# Electron affinity and surface energy in a set of films with (010) faces that contain arsenic

The table below lists the electron affinity and surface energy of 18 films with (010) faces that contain arsenic, all calculated with PBE in GPAW 26.7.0.

```
crystal,crystal structure,film,electron affinity (eV),surface energy (J/m²)
B2AsN(010),C2/m,5.3 Å,4.97,0.685
AlGa2As3(010),Imm2,6.1 Å,4.85,0.599
Ga2InAs3(010),Imm2,6.2 Å,4.75,0.561
Al2In3As4P(010),Cm,6.3 Å,4.62,0.602
GaIn5As6(010),Cm,19.5 Å,4.52,0.472
ZnSnAsP(010),Cc,12.3 Å,4.44,0.594
Al6SbAs4P(010),Cm,18.4 Å,4.34,0.717
Al3SbAs2(010),Imm2,12.5 Å,4.23,0.701
GaInAs2(010),Cm,10.5 Å,4.16,0.483
Ga5InAs6(010),Cm,12.4 Å,4.14,0.545
In5As2P3(010),Cm,8.6 Å,4.07,0.515
Ga3AlAs4(010),Cm,8.2 Å,3.97,0.592
Ga5Sb2As3(010),Cm,4.2 Å,3.81,0.387
AlIn2As2P(010),Cm,4.2 Å,3.57,0.457
AlIn4As5(010),Cm,4.3 Å,3.57,0.395
Al2GaAs2P(010),Cm,4.0 Å,3.51,0.609
Ca4LiGaAs4(010),Cm,8.5 Å,3.35,0.811
Ba3Cd2As4(010),C2/m,9.3 Å,3.05,0.607
```

Of the crystals in the table, Ca4LiGaAs4(010) has the highest surface energy, at 0.811 J/m², and Ga5Sb2As3(010) has the lowest surface energy, at 0.387 J/m². Sorting by electron affinity leaves the surface energy without a clear pattern. The electron affinity is almost identical for Al3SbAs2(010) and GaInAs2(010), 4.23 eV against 4.16 eV, yet their surface energies differ clearly, 0.701 J/m² against 0.483 J/m². Averaged over the 8 crystals that contain indium, the surface energy is 0.504 J/m². For the rest it is 0.630 J/m².